Elastic constant C33, elastic constant C12 and maximum zone-centre phonon frequency without LO shift of crystals of space group P3m1

I ran PET-OMAD-S calculations in UPET for 18 crystals of space group P3m1 and collected their elastic constant C33, elastic constant C12 and maximum zone-centre phonon frequency without LO shift in the table below.

```
crystal       C33 (GPa)  C12 (GPa)  max. phonon at Γ, no LO shift (cm⁻¹)
CdSnTeSe           43.8         50                                   148
CuAgAuSn          151.8         97                                   218
Ga5InAs6          134.2         44                                   262
CdHg3TeS3          87.7         46                                   281
Hg8SeS7            88.0         52                                   282
Zn6Te3Se2S        109.5         41                                   304
GaIn2SbP2         113.7         41                                   333
AlNiCu            309.9        103                                   343
Al3Ga5Sb3As5      123.3         40                                   347
ZrSiGeC           163.9        113                                   632
Hf2TiCN2          430.2        125                                   634
HfTi5CN5          428.6        135                                   677
YGa3In2N6         265.7        107                                   703
YAlO3              44.7        128                                   726
VAlC2             310.5        217                                   729
TaWCO             481.2        176                                   755
NbSi3C4           445.6         97                                   866
ZrSi7C8           466.1        120                                   897
```

I find the highest maximum zone-centre phonon frequency without LO shift for ZrSi7C8, 897 cm⁻¹, and the lowest maximum zone-centre phonon frequency without LO shift for CdSnTeSe, 148 cm⁻¹. In general, a higher elastic constant C33 goes with a higher maximum zone-centre phonon frequency without LO shift in this set, with some exceptions.

An example against the trend: CuAgAuSn has a higher elastic constant C33 than YAlO3, 151.8 GPa compared with 44.7 GPa, and still a lower maximum zone-centre phonon frequency without LO shift, 218 cm⁻¹ compared with 726 cm⁻¹. Mean maximum zone-centre phonon frequency without LO shift: 741 cm⁻¹ for the 7 crystals that contain carbon, 359 cm⁻¹ for the others.